Calculations with HSE06 in the unnamed plane-wave code gave the electron affinity, minimum direct gap and ionisation energy of 9 films that contain oxygen. The table below shows the results.

| crystal | crystal structure | film | electron affinity (eV) | minimum direct gap (eV) | ionisation energy (eV) |
|---|---|---|---|---|---|
| ZnGeO3(001) | Pnma | 10.0 Å | 4.9 | 3.299 | 8.07 |
| SiO2(110) | rutile | 8.9 Å | 3.3 | 5.634 | 8.96 |
| ZnAlNO(100) | Pca2_1 | 5.5 Å | 2.7 | 3.323 | 6.03 |
| GeO2(101) | P4_12_12 | 12.3 Å | 4.5 | 5.116 | 9.65 |
| SrTa2O6(11-20) | P-31m | 10.6 Å | 2.8 | 5.897 | 8.67 |
| MgGeO3(10-11) | R-3 | 4.1 Å | 1.9 | 4.726 | 6.40 |
| Sr3SiO(100) | Pnma | 3.5 Å | 2.2 | 0.443 | 2.65 |
| Li2O(311) | antifluorite | 9.7 Å | 1.2 | 4.098 | 5.08 |
| SrCa4O5(010) | C2/m | 3.4 Å | 1.2 | 3.345 | 4.50 |

The table shows a tendency. The higher the ionisation energy, the larger the electron affinity, in most cases. SiO2(110) and ZnGeO3(001) are an exception. SiO2(110) has the higher ionisation energy (8.96 eV against 8.07 eV). Yet its electron affinity is smaller, at 3.3 eV against 4.9 eV. The 3 crystals that contain germanium have a mean electron affinity of 3.8 eV. The others have a mean of 2.2 eV.